Computed band gap and mean nearest-neighbour distance of crystals of space group C2

We ran LDA calculations in VASP on 13 crystals of space group C2, and the table shows the resulting band gap and mean nearest-neighbour distance. Unlike the other columns, the mean atomic mass comes straight from the formula rather than from the calculations.

```
crystal	band gap (eV)	mean atomic mass (u)	mean nearest-neighbour distance (Å)
BiSbTe3	0.0	142.71	2.934
CsCdI2Br	1.2	115.80	3.012
W2MoSi3Ge3	0.0	85.09	2.585
Zn2Si2Sb3As	0.4	78.39	2.467
Nb4AsP3	0.0	67.43	2.515
Cs2GaFeS4	0.4	64.95	2.552
SnO2	2.3	50.24	1.937
Al8Cu3Rh	0.0	42.45	2.475
Sc2AlGa2InN6	2.1	37.93	2.087
V2ZnCdO7	2.2	35.61	1.776
GeO2	3.4	34.88	1.760
SiO2	5.7	20.03	1.613
CO2	7.6	14.67	1.376
```

The mean nearest-neighbour distance and the band gap broadly move in opposite directions here, with a larger mean nearest-neighbour distance typically paired with a smaller band gap. One exception to this is CsCdI2Br, which has a larger mean nearest-neighbour distance than Al8Cu3Rh (3.012 Å against 2.475 Å), yet its band gap of 1.2 eV is larger than the 0.0 eV of Al8Cu3Rh. If we separate out the 5 crystals that contain oxygen, their mean band gap is 4.2 eV, against 0.5 eV for the remainder of the table.